Crystals that contain selenium: minimum direct gaps

We calculate the minimum direct gaps of 10 crystals that contain selenium. We use r2SCAN and run the calculations in GPAW. The table below shows the results. Before these calculations we relax all structures with r2SCAN+rVV10. No calculation gives the mean atomic mass. We take it from the formula.

```
crystal     structure  mean atomic mass (u)  minimum direct gap (eV)
Ge2SeS         Pmn2_1                    64                      1.3
FePSe3            R-3                    65                      0.6
GeSn2Se3S3         Cm                    71                      0.9
Ge4TeSe3       P2_1/m                    82                      0.9
PtSnSe2S2          Pm                    89                      1.3
Ag2WSe4         I-42m                   102                      1.5
W4TeSe3S4          Pm                   102                      1.4
Sn2TeSe        Pmn2_1                   111                      1.0
Pb2SeS         P4/nmm                   131                      0.5
Pb2TeSe        Pmn2_1                   155                      0.7
```

In this table the mean atomic mass and the minimum direct gap show no clear relation. Ag2WSe4 has the largest minimum direct gap in the table, at 1.5 eV. Pb2SeS has the smallest, at 0.5 eV. A similar mean atomic mass does not mean a similar minimum direct gap. Ge2SeS has 64 u and FePSe3 has 65 u, but the minimum direct gap is 1.3 eV for Ge2SeS and 0.6 eV for FePSe3.